**Table of elastic constant C44, mean nearest-neighbour distance and minimum optical phonon frequency for crystals of two elements**

I have now computed elastic constant C44, mean nearest-neighbour distance and minimum optical phonon frequency for 16 crystals of two elements with PET-OMat-S, running UPET, and the results are collected in the following table.

| crystal | structure | C44 (GPa) | mean nearest-neighbour distance (Å) | min. optical phonon at Γ (cm⁻¹) |
|---|---|---|---|---|
| Nb3Cu | Cu3Au type | 42.2 | 2.88 | 151 |
| NiAg | I4_1/amd | 53.5 | 2.70 | 128 |
| NiW2 | I4/mmm | 63.2 | 2.67 | 120 |
| ScPt3 | Cu3Au type | 107.1 | 2.83 | 116 |
| MoN | P6_3/mmc | 215.8 | 2.17 | 109 |
| Co3Cu | P-6m2 | 60.3 | 2.46 | 88 |
| CdPt7 | Fm-3m | 70.3 | 2.83 | 79 |
| Al5Ru | R-3c | 36.4 | 2.73 | 71 |
| FeCu | P4/mmm | 52.3 | 2.48 | 69 |
| La2Mg17 | R-3m | 21.5 | 3.05 | 62 |
| Mn5Sn3 | P6_3/mcm | 22.8 | 2.66 | 58 |
| Si3Sb4 | I-43d | 24.4 | 2.64 | 48 |
| Co3Pb2 | R-3m | 28.8 | 2.58 | 39 |
| Si2Sn3 | R3m | 22.6 | 2.62 | 24 |
| Cu3Sb2 | Pn-3m | 1.4 | 2.58 | -46 |
| InCo2 | P6_3/mmc | 12.4 | 2.54 | -97 |

As far as I can see, the elastic constant C44 tends to follow the minimum optical phonon frequency: where the minimum optical phonon frequency is higher, the elastic constant C44 is usually higher too. The trend fails for Nb3Cu and CdPt7. Nb3Cu leads in minimum optical phonon frequency, 151 cm⁻¹ to 79 cm⁻¹, and yet its elastic constant C44 of 42.2 GPa is lower than the 70.3 GPa of CdPt7. Among these results, Cu3Sb2 has the lowest elastic constant C44 (1.4 GPa) and MoN the highest elastic constant C44 (215.8 GPa). I have written imaginary phonon frequencies as negative numbers in this table, so any negative value marks a structure that is not stable in this form.